## Overview of minimum direct gaps in crystals that contain tantalum

The following 10 crystals that contain tantalum were calculated with PW91 in FLEUR MaX-R8.1. The table gives their minimum direct gaps. Before the present calculations, each structure was relaxed with PBE. The mean atomic mass is computed from the formula and is not an output of the calculations.

```
crystal           structure  mean atomic mass (u)  minimum direct gap (eV)
LuTaO4                P-4m2                    70                     2.79
TaClO2               P4/mmm                    62                     2.16
YTaO4                 P-4m2                    56                     2.86
KTaO3      cubic perovskite                    54                     2.77
TaHO2                P4/mmm                    53                     1.54
K2TaSbO6              Fm-3m                    48                     2.33
LiTaO3                  R-3                    47                     4.53
Na2TaNbO6               R-3                    42                     2.31
Na2TaNbO6            P4/mmm                    42                     1.96
Li2TaNbO6                R3                    38                     3.56
```

Across the table, LiTaO3 is at the top end of the minimum direct gap range with 4.53 eV, and TaHO2 is at the bottom end with 1.54 eV. No consistent trend links the minimum direct gap to the mean atomic mass across these crystals. Despite a similar minimum direct gap of 2.79 eV for LuTaO4 and 2.77 eV for KTaO3, the two differ in mean atomic mass: 70 u against 54 u.